Each row of the table below is one of 18 point defects in crystals that contain cadmium. The columns give the outward shift of the neighbours and maximum shift of a host atom, which we calculated with Stillinger-Weber in LAMMPS.

```
crystal,crystal structure,defect,mean outward shift of neighbours (Å),max. shift of a host atom (Å)
Zn2Cd2SeS3,Pm,"S vacancy (site 3 of 3), cell of 31 atoms",-0.04,0.1
ZnCdHgTe3,P3m1,"Cd vacancy, cell of 23 atoms",-0.54,0.7
ZnCd4Te3S2,R3m,"S-on-Te antisite (next to 3 Cd and 1 Zn), cell of 30 atoms",-0.19,0.3
ZnCd2Hg3Te6,P3m1,"Cd-on-Hg antisite (site 2 of 3), cell of 36 atoms",0.01,0.0
CdHgTeS,P3m1,"Te vacancy, cell of 35 atoms",-0.81,2.8
ZnCdTe2,P-4m2,"Zn vacancy, cell of 31 atoms",-0.42,0.4
Cd2TeS,R3m,"Te-on-S antisite (site 1 of 2), cell of 32 atoms",0.16,0.2
Cd6Te3Se2S,P3m1,"Se-on-Te antisite (site 3 of 3), cell of 36 atoms",-0.12,0.1
Cd5Se2S3,R3m,"Cd-on-Se antisite (site 1 of 2), cell of 30 atoms",0.15,0.2
HgCdTe2,R3m,"Hg vacancy, cell of 27 atoms",-0.57,0.6
Zn3CdHg3Te7,R3m,"Hg-on-Zn antisite (site 1 of 3), cell of 42 atoms",0.11,0.1
Zn3Cd2Te2S3,R3m,"Zn vacancy (site 2 of 3), cell of 29 atoms",-0.18,0.8
ZnCd2Te2S,P3m1,"Cd-on-Zn antisite, cell of 24 atoms",0.10,0.1
Zn3Cd2S5,R3m,"Zn vacancy (site 2 of 3), cell of 29 atoms",-0.33,0.3
Zn3CdS4,P3m1,"Cd-on-S antisite (site 1 of 4), cell of 32 atoms",0.17,0.2
Zn5Cd3Se4S4,Cm,"Zn-on-Cd antisite (site 1 of 3), cell of 32 atoms",-0.10,0.1
Cd3SeS2,P3m1,"Cd vacancy (next to 1 S and 3 Se), cell of 23 atoms",-0.04,0.1
Cd2SeS,P3m1,"Cd vacancy (next to 1 S and 3 Se), cell of 35 atoms",-0.32,0.5
```

The largest outward shift of the neighbours in the table belonged to the Cd-on-S antisite in Zn3CdS4, with 0.17 Å, and the smallest to the Te vacancy in CdHgTeS, with -0.81 Å. When we sorted the crystals by outward shift of the neighbours, the maximum shift of a host atom mostly went the other way: where the outward shift of the neighbours was larger, the maximum shift of a host atom was usually smaller.

The trend breaks for the Cd-on-S antisite in Zn3CdS4 and the Cd-on-Hg antisite in ZnCd2Hg3Te6. Although the outward shift of the neighbours of the Cd-on-S antisite in Zn3CdS4 is larger (0.17 Å, compared with 0.01 Å for the Cd-on-Hg antisite in ZnCd2Hg3Te6), the maximum shift of a host atom of the Cd-on-S antisite in Zn3CdS4 is larger (0.2 Å, compared with 0.0 Å). The Te-on-S antisite in Cd2TeS was also an exception: its outward shift of the neighbours was larger than that of the S vacancy in Zn2Cd2SeS3 (0.16 Å against -0.04 Å), yet its maximum shift of a host atom was larger (0.2 Å against 0.1 Å). Among the crystals, 5 contain mercury. Their mean outward shift of the neighbours was -0.36 Å, while the others had a mean outward shift of the neighbours of -0.09 Å.